For 10 crystals of space group Immm, the table gives the lattice parameter b and mean nearest-neighbour distance. These values come from calculations with r2SCAN+SOC, carried out in the unnamed plane-wave code.

| crystal | b (Å) | mean nearest-neighbour distance (Å) |
|---|---|---|
| Ti2VC3 | 4.26 | 2.12 |
| Ti2TaC3 | 4.38 | 2.18 |
| HfTi2C3 | 4.45 | 2.19 |
| ZrTi2C3 | 4.48 | 2.19 |
| Sc3In2N5 | 4.58 | 2.25 |
| Sc2AlSi2 | 5.52 | 2.58 |
| Hf2AlSi2 | 5.57 | 2.55 |
| Zr2AlSi2 | 5.60 | 2.58 |
| Lu2AlSi2 | 5.62 | 2.63 |
| Li9Bi2Sb | 6.63 | 2.86 |

No crystal in the table exceeds Li9Bi2Sb in mean nearest-neighbour distance, which reaches 2.86 Å there, and none falls below Ti2VC3, at 2.12 Å. If we compare the mean nearest-neighbour distance with the lattice parameter b, we find that the two rise together for the most part. The tendency does not always hold. For Sc2AlSi2 the mean nearest-neighbour distance is 2.58 Å, for Hf2AlSi2 it is 2.55 Å. The lattice parameter b of Sc2AlSi2 is 5.52 Å, which is smaller than the 5.57 Å of Hf2AlSi2.